Point defects in crystals that contain sulfur, with calculated change in volume per atom and distance to the site's neighbours

For 11 point defects in crystals that contain sulfur we calculated the change in volume per atom and distance to the site's neighbours with PBE, using GPAW, and collected the results in the table below.

| crystal | crystal structure | defect | change in volume (%) | mean distance to neighbours (Å) |
|---|---|---|---|---|
| ZnS | zinc blende | 12.5% N | -6.35 | 1.993 |
| Cd2HgS3 | P3m1 | Cu-doped, cell of 24 atoms | -3.44 | 2.336 |
| ZnBeS2 | P3m1 | Cl-doped, −3% biaxial strain in the (0001) plane, cell of 36 atoms | 0.81 | 2.405 |
| Ge2TeS | Pm | Ga-doped, cell of 32 atoms | -1.32 | 2.478 |
| Li2TaNbS6 | Pmc2_1 | Hf-doped, cell of 40 atoms | 0.11 | 2.542 |
| LiYS2 | R-3m | 14.3% Ti | -2.47 | 2.552 |
| Zn6SeS5 | P3m1 | 5% Cl | 1.62 | 2.588 |
| Li4SeS | R-3m | 25% As | 2.63 | 2.607 |
| Zn2SeS | P3m1 | 16.7% Cl | 1.58 | 2.687 |
| NaYS2 | R-3m | Sr-doped, cell of 28 atoms | 0.60 | 2.944 |
| Ge3TeSeS | Cm | Bi-doped, −1.5% biaxial strain in the (11-20) plane, cell of 24 atoms | 1.70 | 3.056 |

Across the table, a larger distance to the site's neighbours tends to go with a larger change in volume per atom. Compare LiYS2 with 14.3% Ti with Cl-doped ZnBeS2. Although LiYS2 with 14.3% Ti has the larger distance to the site's neighbours (2.552 Å, against 2.405 Å), its change in volume per atom of -2.47 % is smaller than the 0.81 % of Cl-doped ZnBeS2.

Sr-doped NaYS2 and Zn6SeS5 with 5% Cl also go against the tendency. The distance to the site's neighbours of Sr-doped NaYS2 is 2.944 Å and that of Zn6SeS5 with 5% Cl is 2.588 Å, while their changes in volume per atom are 0.60 % and 1.62 %, so the change in volume per atom of Sr-doped NaYS2 is smaller. Of the crystals in the table, 4 contain selenium. Their change in volume per atom averages 1.88 %, while the other crystals average -1.72 %.